The table lists surface energy and density of states near the Fermi level for 18 films with (10-10) faces, all calculated with LDA in VASP.

```
crystal          crystal structure    film  surface energy (J/m²)  DOS within 0.2 eV of the Fermi level (states/eV per atom)
Hf2CN(10-10)                  R-3m   4.6 Å                    3.9                                                      0.522
Ru(10-10)                      hcp   4.6 Å                    3.4                                                      1.423
Nb2GaC(10-10)             P6_3/mmc  10.7 Å                    3.1                                                      0.544
ZrTiN2(10-10)                 R-3m   3.6 Å                    3.1                                                      0.665
Sc2VN3(10-10)                P-3m1   7.9 Å                    2.9                                                      0.440
Ta2Nb2BC(10-10)              P-3m1   5.4 Å                    2.8                                                      0.766
TiO(10-10)                   P-62m   7.1 Å                    2.4                                                      0.725
Ti(10-10)                   P6/mmm   9.0 Å                    2.4                                                      1.407
Co2NiSi6(10-10)              P-3m1   9.7 Å                    2.2                                                      0.423
Al5W(10-10)                 P6_322   4.2 Å                    2.2                                                      0.747
Pd2Si(10-10)                 P-62m  22.2 Å                    1.9                                                      0.211
NbSiC2(10-10)               P6_3mc   8.3 Å                    1.8                                                      0.338
Pd2Ge(10-10)                 P-62m  17.3 Å                    1.7                                                      0.261
PdSb(10-10)              NiAs type  10.6 Å                    1.0                                                      0.621
CoAgSb2(10-10)               P-3m1  10.4 Å                    0.9                                                      0.627
NiSe(10-10)              NiAs type  12.5 Å                    0.8                                                      0.633
CuO(10-10)                wurtzite   8.1 Å                    0.8                                                      1.054
Mg2Sn(10-10)                 P-62m  14.6 Å                    0.6                                                      0.481
```

The surface energy and the density of states near the Fermi level did not follow each other in any clear way here.